# Density and mean nearest-neighbour distance for a set of crystals that contain strontium

Listed are 16 crystals that contain strontium together with their density and mean nearest-neighbour distance. The values were calculated in SevenNet with SevenNet-0. The mean atomic mass in the table is not a result of the calculations but follows directly from the chemical formula. These results do not indicate whether every crystal listed can be prepared. Some of them have not been made and exist only in calculations.

| crystal | structure | mean atomic mass (u) | density (g/cm³) | mean nearest-neighbour distance (Å) |
|---|---|---|---|---|
| SrLiLaTi3O9 | P3m1 | 34.7 | 4.8 | 2.0026 |
| SrAl2SnO6 | I-42m | 35.6 | 5.5 | 2.0009 |
| Ba2SrTi3O9 | Cmmm | 43.3 | 5.6 | 2.1605 |
| SrZrO3 | I4/mcm | 45.4 | 5.2 | 2.2199 |
| SrZrO3 | P4mm | 45.4 | 5.1 | 2.1928 |
| SrZrO3 | Cm | 45.4 | 4.9 | 2.1377 |
| Sr2NiTeO6 | P4/mbm | 45.8 | 5.8 | 2.0891 |
| SrCu2N2 | P2/m | 48.5 | 5.7 | 2.0322 |
| Sr2HfCrO6 | Fm-3m | 50.2 | 6.5 | 2.1298 |
| Sr2In2O5 | Ima2 | 53.9 | 5.5 | 2.1886 |
| Sr2TaRuO6 | P4/mmm | 55.3 | 7.0 | 2.1390 |
| Sr2SO | P4/mmm | 55.8 | 4.0 | 2.8322 |
| Sr2CdPdO4 | P4/mmm | 57.3 | 5.1 | 2.1629 |
| Sr2SnPbO6 | I4/m | 59.7 | 6.8 | 2.2064 |
| Sr2SnPbO6 | Fm-3m | 59.7 | 6.7 | 2.2494 |
| SrCu2Sb2 | P4/nmm | 91.6 | 6.7 | 2.7993 |

At the upper end of the mean nearest-neighbour distance values stands Sr2SO, with 2.8322 Å. At the lower end stands SrAl2SnO6, with 2.0009 Å. The mean atomic mass and the mean nearest-neighbour distance tend to increase together: where the mean atomic mass is higher, the mean nearest-neighbour distance is mostly larger too. Sr2TaRuO6 and SrZrO3 (I4/mcm) illustrate that the relation is not strict: Sr2TaRuO6 has the higher mean atomic mass of the two (55.3 u against 45.4 u), yet the smaller mean nearest-neighbour distance (2.1390 Å against 2.2199 Å). The mean atomic mass hardly distinguishes Sr2TaRuO6 (55.3 u) from Sr2SO (55.8 u), whereas the mean nearest-neighbour distance does, being 2.1390 Å for the former and 2.8322 Å for the latter.